Survey of formation energy, lattice parameter a, degree of spin polarisation near the Fermi level and maximum atomic spin moment across crystals of space group P4/mmm that contain samarium

The table lists 7 crystals of space group P4/mmm that contain samarium with their formation energy, lattice parameter a, degree of spin polarisation near the Fermi level and maximum atomic spin moment. All values were calculated with PBEsol in VASP.

```
crystal   formation energy (eV/atom)  a (Å)  degree of spin polarisation (%)  max. spin moment of an atom (μB)
CeSm                            0.16   3.33                               49                               5.5
CaSm                            0.08   3.65                               82                               5.7
SmY                             0.04   3.52                               69                               5.6
LaSm                            0.03   3.62                               71                               5.6
SmTi2AlN                       -0.76   4.18                               60                               5.3
SmGd2AlN                       -0.88   4.80                               74                               6.9
Sm2VZnO6                       -2.58   3.81                               95                               5.3
```

Crystals with a higher formation energy tend to have a smaller lattice parameter a. The rule is not strict. Not every pair follows this. CaSm has a formation energy of 0.08 eV/atom, and SmY one of 0.04 eV/atom. The lattice parameter a of CaSm is larger, however, at 3.65 Å compared with 3.52 Å. The lattice parameter a spans a range from 3.33 Å for CeSm to 4.80 Å for SmGd2AlN.